## Table of net spin moment per atom and mean nearest-neighbour distance for crystals that contain molybdenum

This table collects calculated net spin moment per atom and mean nearest-neighbour distance for 12 crystals that contain molybdenum. The method throughout is rev-vdW-DF2, and the program is VASP. The mean atomic mass listed here follows from the formula alone and is not an output of the calculations.

| crystal | structure | net moment per atom (μB) | mean nearest-neighbour distance (Å) | mean atomic mass (u) |
|---|---|---|---|---|
| VMo3SeS7 | P3m1 | 0.061 | 2.41 | 54 |
| ZrVMoS6 | P3m1 | 0.110 | 2.45 | 48 |
| ReMoTeSe3 | P3m1 | 0.000 | 2.57 | 108 |
| ZrPtMoSe6 | R3 | 0.221 | 2.58 | 95 |
| VMo3Te3Se5 | P3m1 | 0.070 | 2.58 | 93 |
| MoBiF | P-6m2 | 0.350 | 2.59 | 108 |
| NbMoTe2SeS | P3m1 | 0.026 | 2.60 | 93 |
| VMo3Te7S | P3m1 | 0.071 | 2.67 | 105 |
| ReMoTe4 | P-3m1 | 0.065 | 2.72 | 132 |
| Mo2GeSnTe6 | R3 | 0.412 | 2.76 | 115 |
| Mo2GePbTe6 | R3 | 0.406 | 2.77 | 124 |
| ReMoSn2Te8 | P3m1 | 0.020 | 2.90 | 128 |

No clear connection between the mean nearest-neighbour distance and the net spin moment per atom can be seen in these data. Although the mean nearest-neighbour distance of VMo3Te3Se5 (2.58 Å) is close to that of MoBiF (2.59 Å), their net spin moments per atom are well apart, at 0.070 μB and 0.350 μB. For the 3 crystals that contain rhenium, the mean net spin moment per atom comes to 0.028 μB. The remaining crystals give a mean of 0.192 μB.